Films that contain nickel and their calculated mean nearest-neighbour distance, surface energy, density of states near the Fermi level and maximum atomic spin moment

Here are 11 films that contain nickel with their mean nearest-neighbour distance, surface energy, density of states near the Fermi level and maximum atomic spin moment. Every value comes from a PBE calculation in the unnamed plane-wave code.

```
crystal	crystal structure	film	mean nearest-neighbour distance (Å)	surface energy (J/m²)	DOS within 0.2 eV of the Fermi level (states/eV per atom)	max. spin moment of an atom (μB)
Ni3Ir(11-20)	R-3m	5.2 Å	2.403	2.37	2.095	0.77
NiPt(101)	P4/mmm	13.0 Å	2.624	1.67	1.553	0.84
NiAu(10-10)	R-3m	4.1 Å	2.509	1.10	1.380	0.84
NiPd(10-11)	R-3m	7.0 Å	2.498	1.54	1.698	0.89
NiPd5(10-10)	P-3m1	7.2 Å	2.628	1.55	1.845	0.96
Co4Ni2Rh(11-20)	R3m	5.1 Å	2.398	2.25	1.263	2.00
Fe3Ni4(001)	C2/m	11.6 Å	2.448	2.11	0.999	2.68
Fe3Ni2(010)	Fmmm	3.8 Å	2.404	2.24	1.137	2.83
Fe5Ni(11-20)	R-3m	3.9 Å	2.343	1.27	1.128	2.87
MnFeCoNi(110)	P4mm	8.2 Å	2.414	1.99	0.710	3.59
Mn3Ga2InNi6(10-10)	P-3m1	10.8 Å	2.453	1.67	0.701	3.73
```

As the density of states near the Fermi level goes up, the maximum atomic spin moment mostly goes down. Compare NiPd5(10-10) and NiAu(10-10). The density of states near the Fermi level of NiPd5(10-10) is higher (1.845 states/eV per atom against 1.380 states/eV per atom), but its maximum atomic spin moment is larger (0.96 μB against 0.84 μB). Split the table: the 4 crystals that contain iron average 2.99 μB in maximum atomic spin moment, the remaining ones 1.43 μB.